Minimum direct gaps for crystals of space group Cm

Calculations with HSE06@PBE in GPAW 26.7.0 gave the minimum direct gaps shown here. The set covers 14 crystals of space group Cm. Relaxation of the structures preceded these runs and used LDA. The column of mean atomic mass needs no calculation. The formula fixes it. Some of these crystals exist only on paper. Whether all of them can be made is not shown by calculations like these.

```
crystal      mean atomic mass (u)  minimum direct gap (eV)
GeSnTe2                    111.63                    0.457
AlGa2In2As5                 77.07                    1.202
AlGa2InAs4                  72.62                    1.281
AlGa4As5                    68.05                    1.661
Al3Ga4As7                   63.16                    1.991
BaZr2PbO6                   62.30                    5.379
LiAsSe2                     59.95                    0.847
In2Cd3SnO8                  58.11                    1.664
AlGa3P4                     45.01                    2.313
Zn5CdO6                     44.61                    2.039
NaLaZr2O6                   44.03                    5.663
Ga3AlN4                     36.52                    3.993
Mg2Zn3O5                    32.47                    3.478
AlB5N6                      13.76                    7.128
```

In most cases, where the minimum direct gap is larger, the mean atomic mass is lower. BaZr2PbO6 goes against this. Its minimum direct gap is larger than that of Zn5CdO6 (5.379 eV against 2.039 eV). Yet its mean atomic mass is higher (62.30 u against 44.61 u).